The values in the table are computed ones: the density of states near the Fermi level and Fermi velocity of 8 crystals with the Heusler structure, from r2SCAN runs in VASP 6.6.1. The crystal structures were relaxed beforehand with PBEsol, a different method from the one used for these values. The mean atomic mass is not a calculated property here. It is taken straight from the composition given by the formula.

```
crystal  mean atomic mass (u)  DOS within 0.2 eV of the Fermi level (states/eV per atom)  mean Fermi velocity (×10⁵ m/s)
CuAgAu2                   141                                                      0.265                          12.973
YInPd2                    104                                                      0.465                           7.078
NiAg2Sn                    98                                                      0.465                           7.076
FeCoNi2                    58                                                      0.836                           3.950
TiNi2Ag                    68                                                      0.870                           3.660
TiNi2Cu                    57                                                      0.869                           3.519
TiNi2Au                    91                                                      0.943                           3.391
TiGaNi2                    59                                                      0.785                           3.033
```

There is a tendency in the table: a higher density of states near the Fermi level mostly comes with a lower Fermi velocity. An example that breaks the trend is TiNi2Ag, which has a higher density of states near the Fermi level than TiGaNi2 (0.870 states/eV per atom and 0.785 states/eV per atom) but a Fermi velocity that is higher (3.660 ×10⁵ m/s and 3.033 ×10⁵ m/s). Sorted from the highest density of states near the Fermi level to the lowest density of states near the Fermi level, the list starts with TiNi2Au at 0.943 states/eV per atom and ends with CuAgAu2 at 0.265 states/eV per atom. In TiNi2Cu 0.869 states/eV per atom, TiNi2Ag 0.870 states/eV per atom, TiNi2Au 0.943 states/eV per atom a single element steps down its group while the rest stays the same. The density of states near the Fermi level rises steadily along this series. Of the crystals in the table, 4 contain titanium. Their mean density of states near the Fermi level is 0.867 states/eV per atom, while the others have a mean of 0.508 states/eV per atom.